Calculated defect formation energy and maximum gap near the Fermi level of point defects in crystals that contain phosphorus

The following table holds the defect formation energy and maximum gap near the Fermi level of 13 point defects in crystals that contain phosphorus. All values come from calculations with PBEsol in VASP 6.6.1.

```
crystal	crystal structure	defect	defect formation energy (eV)	max. gap near the Fermi level (eV)
Ga2AsP	P3m1	P-on-As antisite (site 1 of 3), cell of 36 atoms	-0.2	0.93
Al2InP3	P3m1	P-on-In antisite, −2.4% biaxial strain in the (0001) plane, cell of 24 atoms	1.4	0.48
Ga3AsP2	P-4m2	P-on-As antisite, cell of 24 atoms	-0.2	1.32
AlInP2	R3m	In-on-Al antisite, cell of 28 atoms	0.6	1.32
Al4SbAs2P	Pmm2	Sb-on-P antisite, cell of 32 atoms	1.1	0.55
In4SbAsP2	Pmm2	As-on-In antisite (next to 2 P and 2 Sb), cell of 32 atoms	1.2	0.31
Al4SbP3	Cm	P-on-Al antisite (site 4 of 4), cell of 32 atoms	2.8	0.31
Sr3P2O8	R-3m	Sr vacancy (6-fold site), cell of 51 atoms	10.6	5.56
Al4As3P	Pmm2	As-on-Al antisite (next to 2 As and 2 P), cell of 32 atoms	2.3	0.27
Ga5AsP4	Cm	P vacancy (site 4 of 4), cell of 29 atoms	3.4	0.56
Al5As4P	R3m	P-on-As antisite (site 3 of 4), cell of 40 atoms	-0.2	1.27
LuPO4	I4_1/amd	O interstitial, cell of 37 atoms	2.3	4.26
Si2P2S	Cmc2_1	Si vacancy, cell of 29 atoms	3.0	0.44
```

For these crystals, knowing the defect formation energy tells us little about the maximum gap near the Fermi level. The protocol considers neutral defects only and references their energies to the pure elements for the exchanged atoms.